Calculated mean nearest-neighbour distance and density of crystals that contain antimony

The following table contains the mean nearest-neighbour distance and density of 9 crystals that contain antimony. All values are calculated, using LDA in GPAW 26.7.0.

```
crystal,structure,mean nearest-neighbour distance (Å),density (g/cm³)
Au5Sb,R32,2.86,17.095
PdSbS,P2_13,2.49,7.570
AlGa2InSbAs3,Cm,2.48,5.251
Ga4SbAs3,P6_3mc,2.46,5.506
Al5BSb6,P3m1,2.54,4.569
AlSbAsP,R3m,2.46,4.085
Ga4GeSb2Se,I-42m,2.49,5.509
Li2AgSb,Heusler,2.76,6.248
YScPt2Sb2,P-4m2,2.74,9.891
```

A higher density generally goes together with a larger mean nearest-neighbour distance in this table. Ga4SbAs3 and Al5BSb6 run against this tendency. Ga4SbAs3 has the higher density of the two (5.506 g/cm³ against 4.569 g/cm³), yet its mean nearest-neighbour distance is smaller (2.46 Å against 2.54 Å). Measured volumes are generally slightly larger than those from LDA, and measured densities correspondingly slightly lower.